# Computed density and volume per atom of crystals of three elements

For 13 crystals of three elements, the table gives the density and volume per atom, as calculated with PBE in the unnamed plane-wave code. The column of mean atomic mass is derived from the formula alone.

| crystal | structure | mean atomic mass (u) | density (g/cm³) | volume per atom (Å³) |
|---|---|---|---|---|
| Be2SeO2 | P-3m1 | 25.8 | 2.939 | 14.6 |
| LiGaO | P4/mmm | 30.9 | 3.188 | 16.1 |
| V3MoS8 | P-6m2 | 42.1 | 3.517 | 19.9 |
| Be3Pd2S | R-3m | 45.3 | 5.422 | 13.9 |
| NaWF2 | P6/mmm | 61.2 | 5.202 | 19.5 |
| Pd2PtS6 | R-3 | 66.7 | 4.809 | 23.0 |
| RbVSe3 | P4mm | 74.7 | 4.293 | 28.9 |
| SrTaO2 | P4/mmm | 75.1 | 8.446 | 14.8 |
| Al2W2O | P6/mmm | 87.5 | 7.316 | 19.9 |
| W2SnN3 | P6/mmm | 88.1 | 11.892 | 12.3 |
| In3SbAs2 | P4/nmm | 102.7 | 6.514 | 26.2 |
| PtRuSe3 | cubic perovskite | 106.6 | 8.073 | 21.9 |
| Ta2SbN | R-3m | 124.4 | 13.030 | 15.9 |

- Volume per atom: maximum 28.9 Å³ (RbVSe3), minimum 12.3 Å³ (W2SnN3).
- No clear link between density and volume per atom is visible here.
- ρ = (mean atomic mass / volume per atom) × 1.6605, with mass in u, volume in Å³, and ρ in g/cm³.